This table collects maximum atomic spin moment and mean nearest-neighbour distance for 7 films that contain gadolinium, all obtained from PBE calculations in the unnamed plane-wave code.

| crystal | crystal structure | film | max. spin moment of an atom (μB) | mean nearest-neighbour distance (Å) |
|---|---|---|---|---|
| GdPdRuSi2(100) | I-4m2 | 8.2 Å | 6.95 | 2.519 |
| GdYSb2(11-20) | R-3m | 4.4 Å | 6.94 | 2.984 |
| GdScO3(100) | Pnma | 11.5 Å | 6.81 | 2.102 |
| GdCuAs2(100) | P4/nmm | 3.9 Å | 6.85 | 2.582 |
| EuGdO2(11-20) | R3m | 5.7 Å | 6.70 | 2.207 |
| GdScSi2(010) | Amm2 | 12.5 Å | 7.03 | 2.650 |
| GdPd2P2(100) | I4/mmm | 4.1 Å | 6.86 | 2.480 |

GdYSb2(11-20) has the largest mean nearest-neighbour distance in the table, 2.984 Å, and GdScO3(100) the smallest, 2.102 Å. As a rule, the mean nearest-neighbour distance is larger for the crystals whose maximum atomic spin moment is larger. One exception is GdPdRuSi2(100) against GdYSb2(11-20): GdPdRuSi2(100) has the larger maximum atomic spin moment (6.95 μB against 6.94 μB), yet its mean nearest-neighbour distance is smaller (2.519 Å against 2.984 Å).